**Distance to the site's neighbours, density of states near the Fermi level and change in volume per atom of point defects in crystals that contain boron, computed values**

The table below lists the distance to the site's neighbours, density of states near the Fermi level and change in volume per atom of 9 point defects in crystals that contain boron, all calculated with r2SCAN in VASP.

\begin{tabular}{lrrrrr}
\hline
crystal & crystal structure & defect & mean distance to neighbours (Å) & DOS within 0.4 eV of the Fermi level (states/eV per atom) & change in volume (\%) \\
\hline
Cr2AlB2 & Cmmm & 10\% V & 2.190 & 0.619 & 0.91 \\
W2B & I4/mcm & Ga-doped, cell of 24 atoms & 2.483 & 0.514 & 2.99 \\
Re7B3 & P6\_3mc & 7.14\% W & 2.289 & 0.487 & 0.40 \\
ThOs2B2 & Fddd & 25\% Ir & 2.157 & 0.408 & -0.06 \\
MoB & Cmcm & Mn-doped, cell of 28 atoms & 2.317 & 0.405 & -0.74 \\
VB2 & P6/mmm & 25\% W & 2.332 & 0.392 & 3.47 \\
CdSnB4 & Pmmm & Al-doped, cell of 24 atoms & 2.606 & 0.253 & -2.72 \\
MgHfB4 & Pmmm & Ag-doped, cell of 24 atoms & 2.558 & 0.204 & 0.78 \\
ZrB2 & P6/mmm & Hf-doped, cell of 24 atoms & 2.535 & 0.091 & -0.53 \\
\hline
\end{tabular}

There is a general tendency for the distance to the site's neighbours to be smaller in crystals whose density of states near the Fermi level is higher. This is not without exceptions. Ga-doped W2B, whose density of states near the Fermi level of 0.514 states/eV per atom is higher than that of ThOs2B2 with 25% Ir (0.408 states/eV per atom), has a distance to the site's neighbours of 2.483 Å, which is larger than the 2.157 Å of ThOs2B2 with 25% Ir. Al-doped CdSnB4 and Hf-doped ZrB2 likewise depart from the tendency, since Al-doped CdSnB4 has the higher density of states near the Fermi level (0.253 states/eV per atom versus 0.091 states/eV per atom) while its distance to the site's neighbours of 2.606 Å is larger than the 2.535 Å found for Hf-doped ZrB2. Of all the crystals in the table, Al-doped CdSnB4 shows the largest distance to the site's neighbours (2.606 Å) and ThOs2B2 with 25% Ir the smallest (2.157 Å).